Crystals of three elements: transverse speed of sound, Poisson's ratio and density of states near the Fermi level

Below are transverse speed of sound, Poisson's ratio and density of states near the Fermi level of 12 crystals of three elements, all computed with PBE in the unnamed code.

| crystal | transverse speed of sound (km/s) | Poisson's ratio | DOS within 0.2 eV of the Fermi level (states/eV per atom) |
|---|---|---|---|
| Pt2SiGe (P4/mmm) | 1.055 | 0.4559 | 0.453 |
| CuAgSn (I4/mmm) | 1.274 | 0.4073 | 0.338 |
| Y2InSn5 (I4/mmm) | 1.654 | 0.3491 | 0.504 |
| NbSiC2 (P3m1) | 3.914 | 0.3296 | 0.250 |
| TiAlCu2 (P4/mmm) | 2.887 | 0.3254 | 0.883 |
| MgZnTe2 (P4/mmm) | 1.937 | 0.3113 | 0.361 |
| LaInAu (P-62m) | 1.780 | 0.3095 | 0.503 |
| Ti2CdPb (Pmmm) | 2.228 | 0.2908 | 0.863 |
| Sc2CN (R-3m) | 4.840 | 0.2730 | 0.506 |
| Zr3Hf2N5 (R-3m) | 3.968 | 0.2495 | 0.326 |
| HfTa2C3 (Immm) | 3.942 | 0.2082 | 0.281 |
| Li2TiAl (Heusler) | 4.299 | 0.1901 | 0.596 |

Of all entries, TiAlCu2 has the highest density of states near the Fermi level (0.883 states/eV per atom) and NbSiC2 the lowest (0.250 states/eV per atom). In this table, density of states near the Fermi level and Poisson's ratio show no clear relation. The 3 crystals that contain titanium have a mean density of states near the Fermi level of 0.781 states/eV per atom. The others average 0.391 states/eV per atom.